We report here the Young's modulus, elastic constant C11 and elastic constant C44 of 12 crystals that contain tantalum. Each value comes from a SevenNet-l3i5 calculation run in SevenNet.

```
crystal	structure	Young's modulus (GPa)	C11 (GPa)	C44 (GPa)
TaNb2CN2	P-6m2	394.34	503.02	137.8
Hf2TaC3	P-3m1	416.63	477.02	185.3
TaIr3	Cu3Au type	307.70	465.88	126.7
HfTaC2	P-3m1	361.78	463.38	103.5
TaNbC2	P-6m2	361.87	454.35	110.4
TaVCo6	P-6m2	187.82	345.94	59.3
Ta6CuAu	Pm-3	135.43	296.97	34.7
TaNb3Ge4Sb2As2	I4mm	166.90	279.62	70.6
TiTaSiC	R3m	180.66	241.02	78.5
KNaTaNbO6	R3	81.87	228.93	16.8
LiTa2AuO6	R3	137.08	188.66	47.4
TiTaAl5Co	P4/mmm	75.30	156.95	41.2
```

The highest Young's modulus in the table belongs to Hf2TaC3, at 416.63 GPa, and the lowest to TiTaAl5Co, at 75.30 GPa. When the crystals are compared pairwise, the one with the higher Young's modulus mostly has the higher elastic constant C44 too. Against this trend, HfTaC2 has a higher Young's modulus than TaIr3 (361.78 GPa versus 307.70 GPa), and still the elastic constant C44 of HfTaC2 is lower: 103.5 GPa against 126.7 GPa. The 5 crystals that contain carbon have a mean Young's modulus of 343.06 GPa, the others one of 156.01 GPa.